## Computed band gap, formation energy and mean nearest-neighbour distance for crystals that contain lead

The values in this table come from rev-vdW-DF2 calculations in Quantum ESPRESSO 7.5 and cover the band gap, formation energy and mean nearest-neighbour distance of 11 crystals that contain lead.

```
crystal,band gap (eV),formation energy (eV/atom),mean nearest-neighbour distance (Å)
SnPb4Te4Se (P4mm),0.000,-0.21,3.20
ZrGe2PbTe5 (P3m1),0.000,-0.39,2.89
Ge3PbTe2SeS (Pm),0.256,-0.24,2.62
PbPTe3 (R-3),0.455,-0.05,2.62
Cu2SnPbS5 (P3m1),0.000,-0.28,2.53
ZnPbS2 (R3m),0.687,-0.59,2.47
SnPbF4 (P4/nmm),3.419,-2.42,2.30
CaPbF4 (P4/nmm),4.170,-3.05,2.29
SnPbF4 (C222_1),3.280,-2.41,2.25
SiPb7C8 (P3m1),0.000,1.38,2.14
SiPbC2 (P-6m2),0.000,1.55,2.01
```

We find no clear link between the band gap and the mean nearest-neighbour distance in this set.